# Computed elastic constant C12 and formation energy of crystals of space group I-4m2

For 10 crystals of space group I-4m2, we calculated the elastic constant C12 and formation energy with PET-OMat-S+D3(BJ), using UPET. The results are given below.

```
crystal      C12 (GPa)  formation energy (eV/atom)
GaIn2Sb3         21.89                     -0.0380
CdHg4Te5         22.65                     -0.1368
Zn5Te3Se2        23.87                     -0.4774
Zn2HgTe2Se       24.94                     -0.3392
AlIn4As5         25.68                     -0.2049
GaIn2P3          30.19                     -0.2401
Al2InAs2P        32.53                     -0.3562
Al5As2P3         34.97                     -0.5055
Al2GaP2N         45.33                     -0.6267
Ti3Pt3SiGe2      96.06                     -0.8842
```

Of the crystals in the table, GaIn2Sb3 has the highest formation energy (-0.0380 eV/atom) and Ti3Pt3SiGe2 the lowest formation energy (-0.8842 eV/atom). A higher elastic constant C12 is, in most cases, accompanied by a lower formation energy. GaIn2P3 departs from this trend. Its elastic constant C12 is higher than that of Zn5Te3Se2 (30.19 GPa against 23.87 GPa), yet its formation energy is higher (-0.2401 eV/atom against -0.4774 eV/atom).